**Log entry: shear modulus, elastic constant C12, elastic constant C11 and volume per atom of crystals of two elements**

The table below lists shear modulus, elastic constant C12, elastic constant C11 and volume per atom for 10 crystals of two elements, all calculated with r2SCAN+rVV10 in the unnamed plane-wave code.

| crystal | shear modulus (GPa) | C12 (GPa) | C11 (GPa) | volume per atom (Å³) |
|---|---|---|---|---|
| Se2C (Pa-3) | 3.7 | 6.07 | 11.63 | 29.4 |
| LuMg3 (Cu3Au type) | 14.5 | 44.01 | 44.89 | 24.0 |
| InTe (P6_3/mmc) | 13.2 | 17.87 | 56.26 | 35.9 |
| HgSe (zinc blende) | 12.5 | 49.24 | 61.89 | 29.0 |
| GeTe (R3m) | 28.6 | 19.09 | 100.81 | 27.1 |
| Ge3Pb (P-4m2) | 31.6 | 26.05 | 101.19 | 26.8 |
| BaO2 (I4/mmm) | 41.6 | 76.64 | 142.76 | 16.3 |
| AlIr (CsCl type) | 113.1 | 206.02 | 358.98 | 13.3 |
| Al2O3 (R-3) | 142.8 | 136.68 | 496.08 | 8.9 |
| WO2 (P6_3/mmc) | 68.8 | 193.90 | 573.21 | 11.3 |

In most cases the crystal with the higher shear modulus has the smaller volume per atom. InTe and Se2C don't fit this. The shear modulus of InTe is higher (13.2 GPa vs. 3.7 GPa), but its volume per atom of 35.9 Å³ is larger than the 29.4 Å³ of Se2C.